# Results for crystals that contain molybdenum: effective hole mass, density and volume per atom

The effective hole mass, density and volume per atom of 13 crystals that contain molybdenum follow, all computed in GPAW with PBE+D3(BJ).

| crystal | structure | hole mass (mₑ) | density (g/cm³) | volume per atom (Å³) |
|---|---|---|---|---|
| Mo2TeSe2S | P2_1/m | 1.141 | 6.84 | 20.619 |
| Mo2TeSeS2 | P3m1 | 0.985 | 6.62 | 19.343 |
| MoSe2 | P6_3/mmc | 0.907 | 7.14 | 19.674 |
| WMo3S8 | P6_3/mmc | 0.705 | 5.82 | 17.300 |
| W3MoTe4Se4 | Cm | 1.272 | 9.29 | 21.949 |
| WMoTe4 | Cm | 1.444 | 9.04 | 24.183 |
| WMoS4 | Pmmn | 0.684 | 6.51 | 17.336 |
| WMoSe4 | Pmma | 0.903 | 8.35 | 19.752 |
| W2MoSe2S4 | Cm | 0.715 | 7.63 | 18.123 |
| Mo4SeS7 | Cm | 0.748 | 5.41 | 17.563 |
| W3MoTe2Se6 | Pm | 1.020 | 8.85 | 21.531 |
| Mo2Se3S | P-6m2 | 1.100 | 6.69 | 19.055 |
| Mo2SeS3 | Pmm2 | 0.771 | 5.68 | 17.872 |

Crystals with a larger effective hole mass tend to have a larger volume per atom as well. Exceptions exist, among them Mo2Se3S and WMoSe4. The effective hole mass of Mo2Se3S is larger (1.100 mₑ versus 0.903 mₑ), while its volume per atom is smaller (19.055 Å³ versus 19.752 Å³).

The 5 crystals that contain tellurium have a mean volume per atom of 21.525 Å³, the rest 18.334 Å³. The largest volume per atom belongs to WMoTe4 (24.183 Å³), the smallest to WMo3S8 (17.300 Å³).

Some of these crystals exist only on paper. Whether each can be made lies outside what these calculations show.